Here we give the band gaps of 13 crystals that contain indium. The values come from WC calculations in SIESTA. The crystal structures were relaxed beforehand with PBEsol. The mean atomic mass needs no calculation. The formula fixes it.

\begin{tabular}{lrrr}
\hline
crystal & structure & band gap (eV) & mean atomic mass (u) \\
\hline
GaInAsP & P3m1 & 0.32 & 73 \\
YGa2InN4 & R3m & 0.86 & 50 \\
GaInAsN & R3m & 0.00 & 68 \\
MnInGe & P4/nmm & 0.00 & 81 \\
InAgO & Cmme & 0.00 & 80 \\
MgNb6In & Pm-3 & 0.00 & 87 \\
Sc5InN6 & P2/m & 0.43 & 35 \\
ScInN2 & R-3m & 1.84 & 47 \\
InBSbP & P3m1 & 0.24 & 70 \\
In2CuAu3 & P4mm & 0.00 & 147 \\
La2ScInO6 & P2\_1/c & 4.21 & 53 \\
AlIn2As3 & Imm2 & 0.39 & 80 \\
ScIn3 & Cu3Au type & 0.00 & 97 \\
\hline
\end{tabular}

As a rule, the mean atomic mass is lower where the band gap is larger. The rule does not always hold. Among the departures from this tendency is AlIn2As3. Its band gap of 0.39 eV exceeds the 0.00 eV of GaInAsN, whereas its mean atomic mass (80 u) is higher than the 68 u found for GaInAsN. The mean band gap is 1.62 eV for the 4 crystals that contain scandium, and 0.20 eV for the rest.

Measured band gaps are usually larger than those from WC.